# Summary of computed minimum direct gap, electron affinity and ionisation energy for films with (11-20) faces

The following table contains the calculated minimum direct gap, electron affinity and ionisation energy for 10 films with (11-20) faces. All values were obtained with WC in Quantum ESPRESSO 7.5. The geometries used here were taken from earlier relaxations with PBEsol.

```json
[
  {"crystal": "ScAlN2(11-20)", "crystal structure": "P3m1", "film": "10.0 Å", "minimum direct gap (eV)": 2.287, "electron affinity (eV)": 2.0, "ionisation energy (eV)": 4.3},
  {"crystal": "Pb2SeS(11-20)", "crystal structure": "R-3m", "film": "8.5 Å", "minimum direct gap (eV)": 1.210, "electron affinity (eV)": 3.5, "ionisation energy (eV)": 4.6},
  {"crystal": "In2PN(11-20)", "crystal structure": "P3m1", "film": "9.5 Å", "minimum direct gap (eV)": 0.407, "electron affinity (eV)": 4.7, "ionisation energy (eV)": 5.0},
  {"crystal": "MgZn3CdSe5(11-20)", "crystal structure": "R3m", "film": "8.2 Å", "minimum direct gap (eV)": 1.924, "electron affinity (eV)": 3.9, "ionisation energy (eV)": 5.8},
  {"crystal": "Tl3IBr2(11-20)", "crystal structure": "P-6m2", "film": "9.1 Å", "minimum direct gap (eV)": 2.291, "electron affinity (eV)": 2.8, "ionisation energy (eV)": 5.1},
  {"crystal": "Si5Ge(11-20)", "crystal structure": "P3m1", "film": "7.8 Å, H-capped", "minimum direct gap (eV)": 1.106, "electron affinity (eV)": 3.6, "ionisation energy (eV)": 4.7},
  {"crystal": "MgZnO2(11-20)", "crystal structure": "P3m1", "film": "9.8 Å", "minimum direct gap (eV)": 2.072, "electron affinity (eV)": 3.7, "ionisation energy (eV)": 5.8},
  {"crystal": "YCuSO(11-20)", "crystal structure": "R3m", "film": "11.4 Å", "minimum direct gap (eV)": 1.517, "electron affinity (eV)": 2.5, "ionisation energy (eV)": 4.0},
  {"crystal": "BaZrS3(11-20)", "crystal structure": "P3m1", "film": "8.9 Å", "minimum direct gap (eV)": 1.718, "electron affinity (eV)": 2.8, "ionisation energy (eV)": 4.4},
  {"crystal": "Hg5Se4S(11-20)", "crystal structure": "R3m", "film": "4.3 Å", "minimum direct gap (eV)": 1.116, "electron affinity (eV)": 4.2, "ionisation energy (eV)": 5.3}
]
```

When the crystals were compared pairwise, the one with the higher ionisation energy usually also had the larger electron affinity. Compared with In2PN(11-20), MgZnO2(11-20) had a higher ionisation energy (5.8 eV against 5.0 eV) but a smaller electron affinity (3.7 eV against 4.7 eV), contrary to the trend. The mean ionisation energy was 4.6 eV among the 4 crystals that contain sulfur and 5.1 eV among those that did not.